# Density, formation energy, mean nearest-neighbour distance and band gap for a set of crystals of 5 elements

The table below lists the density, formation energy, mean nearest-neighbour distance and band gap of 14 crystals of 5 elements, calculated with PBE in CP2K.

```
crystal,structure,density (g/cm³),formation energy (eV/atom),mean nearest-neighbour distance (Å),band gap (eV)
HfSi2Ge2Sn3O16,Pmm2,6.3,-1.893,1.89,1.2
SiGeSnPbO8,P2,6.9,-1.427,1.91,0.3
TaNbW2S2O6,Cm,8.3,-1.724,2.06,0.0
KLaMgMoO6,F-43m,5.2,-2.422,2.12,1.9
SrZrHfPbO6,I-4,7.7,-2.959,2.20,3.4
ZrHfTaNb2N5,Imm2,10.5,-1.383,2.20,0.0
YScAlInN4,Pmm2,5.6,-0.986,2.21,1.4
BaSrZrSnO6,Pmmm,6.0,-2.682,2.27,2.8
BaSrCaReS6,I-4,4.3,-1.260,2.56,0.0
Sc2TaVAl2As2,Pm,6.3,-0.425,2.61,0.0
ZrHfTi2Si4Ge4,P2,6.5,-0.461,2.62,0.0
Si2SnPbAs2P2,Cm,6.0,0.081,2.63,0.0
NbVW2Si4Ge4,Pmmm,8.6,-0.182,2.65,0.0
ScBiSb2Te4Se2,Pm,5.8,-0.492,2.87,0.7
```

- Formation energy and mean nearest-neighbour distance tend to rise together here, with some exceptions.
- One exception: SiGeSnPbO8 has the higher formation energy (-1.427 eV/atom against -2.682 eV/atom for BaSrZrSnO6), yet its mean nearest-neighbour distance (1.91 Å) is smaller than that of BaSrZrSnO6 (2.27 Å).
- Likewise, HfSi2Ge2Sn3O16 shows a higher formation energy than SrZrHfPbO6 (-1.893 eV/atom vs. -2.959 eV/atom), while its mean nearest-neighbour distance is smaller (1.89 Å vs. 2.20 Å).
- The 6 crystals that contain oxygen have a mean formation energy of -2.184 eV/atom. The others average -0.638 eV/atom.
- Formation energy ranges from -2.959 eV/atom for SrZrHfPbO6 up to 0.081 eV/atom for Si2SnPbAs2P2.

With PBE, calculated volumes are usually a little larger than measured, and densities a little too low.